This table collects calculated reflectance at 589 nm and refractive index at 193 nm for 7 crystals of three elements, obtained with MGGAC in VASP. Before these calculations, the structures were relaxed with a different method, PBEsol.

```
crystal  structure  reflectance at 589 nm (%)  refractive index at 193 nm
TiAlNi6       Pmm2                         60                       1.300
TiAlCu6       Pmm2                         55                       1.202
TiAlAg6       Pmm2                         63                       1.110
HgSiSe      P2_1/m                         62                       0.986
HgGeSe      P2_1/m                         58                       0.972
TiAlRu6       Pmm2                         67                       0.895
HgSnSe      P4/nmm                         55                       0.771
```

In this table, the refractive index at 193 nm and the reflectance at 589 nm show no clear relation. The refractive index at 193 nm ranges from 0.771 for HgSnSe to 1.300 for TiAlNi6.